# The formation energies of crystals of space group R-3m as calculated

The table below lists the formation energies of 15 crystals of space group R-3m, as I calculated them with LDA in GPAW. The mean atomic mass in the table is not a calculated result. It follows from the formula.

<table>
<tr><th>crystal</th><th>mean atomic mass (u)</th><th>formation energy (eV/atom)</th></tr>
<tr><td>LiLuO2</td><td>53.48</td><td>-3.16</td></tr>
<tr><td>LiHF2</td><td>11.49</td><td>-2.54</td></tr>
<tr><td>Hf2AsC</td><td>110.98</td><td>-1.00</td></tr>
<tr><td>CsBiS2</td><td>101.50</td><td>-0.90</td></tr>
<tr><td>HfWC2</td><td>96.59</td><td>-0.54</td></tr>
<tr><td>ZrWC2</td><td>74.77</td><td>-0.53</td></tr>
<tr><td>CdPbSe2</td><td>119.39</td><td>-0.49</td></tr>
<tr><td>SiGe3S8</td><td>41.87</td><td>-0.45</td></tr>
<tr><td>Al4CoNi</td><td>37.59</td><td>-0.41</td></tr>
<tr><td>TaMoC2</td><td>75.23</td><td>-0.31</td></tr>
<tr><td>Al4CuRu</td><td>45.42</td><td>-0.26</td></tr>
<tr><td>Mg2Cu3Au</td><td>72.70</td><td>-0.25</td></tr>
<tr><td>NbMo</td><td>94.43</td><td>-0.10</td></tr>
<tr><td>MnW3</td><td>151.61</td><td>0.13</td></tr>
<tr><td>Al4Ge</td><td>36.11</td><td>0.30</td></tr>
</table>

In this table the highest formation energy belongs to Al4Ge, with 0.30 eV/atom, and the lowest formation energy to LiLuO2, with -3.16 eV/atom. There is no clear tendency linking the mean atomic mass with the formation energy among these crystals.